# On the volume per atom and minimum direct gap of crystals that contain copper

For 8 crystals that contain copper, the volume per atom and minimum direct gap were computed with VASP 6.6.1 using PBEsol. The values are collected in the table below. As for the mean atomic mass, it follows from the formula alone and is not a product of the calculations.

| crystal | structure | volume per atom (Å³) | mean atomic mass (u) | minimum direct gap (eV) |
|---|---|---|---|---|
| LuMgCuAs2 | P3m1 | 19.5 | 82.5 | 1.14 |
| CsCuO | Cmcm | 25.4 | 70.8 | 1.12 |
| LaScCu2Te2O2 | P4mm | 18.1 | 74.8 | 1.04 |
| Cu4SiCS6 | C2 | 17.3 | 40.6 | 0.81 |
| CuP2 | P2_1/c | 15.6 | 41.8 | 0.81 |
| LaCuTeS | P2_1/c | 22.6 | 90.5 | 0.34 |
| CuAgO | Cmme | 14.6 | 62.5 | 0.30 |
| CuAuO | Cmme | 14.8 | 92.2 | 0.19 |

Where the volume per atom is larger, the minimum direct gap is usually larger too. A comparison of LaCuTeS with LaScCu2Te2O2 runs the other way. With 22.6 Å³ against 18.1 Å³, the volume per atom of LaCuTeS is larger, while its minimum direct gap, 0.34 eV against 1.04 eV, is smaller. At the upper end of the volume per atom values stands CsCuO with 25.4 Å³. The lower end is held by CuAgO, with 14.6 Å³.